For 6 crystals of space group P-43m that contain sulfur, the effective electron mass, band gap, effective hole mass and lattice parameter a were calculated with r2SCAN, using VASP, and are listed below.

| crystal | electron mass (mₑ) | band gap (eV) | hole mass (mₑ) | a (Å) |
|---|---|---|---|---|
| Li4SO | 0.458 | 3.263 | 1.671 | 4.679 |
| TaCu3S4 | 1.214 | 2.104 | 0.821 | 5.495 |
| CaYCu3S4 | 0.281 | 1.579 | 1.179 | 5.857 |
| Cd4SeS3 | 0.135 | 1.368 | 0.316 | 5.947 |
| Cd4TeS3 | 0.129 | 1.121 | 0.294 | 6.051 |
| Cd4Se3S | 0.105 | 1.119 | 0.255 | 6.074 |

Sorting by band gap instead of by lattice parameter a reverses the sequence of crystals completely. For the 3 crystals that contain cadmium, the mean lattice parameter a is 6.024 Å. The remaining entries average 5.344 Å.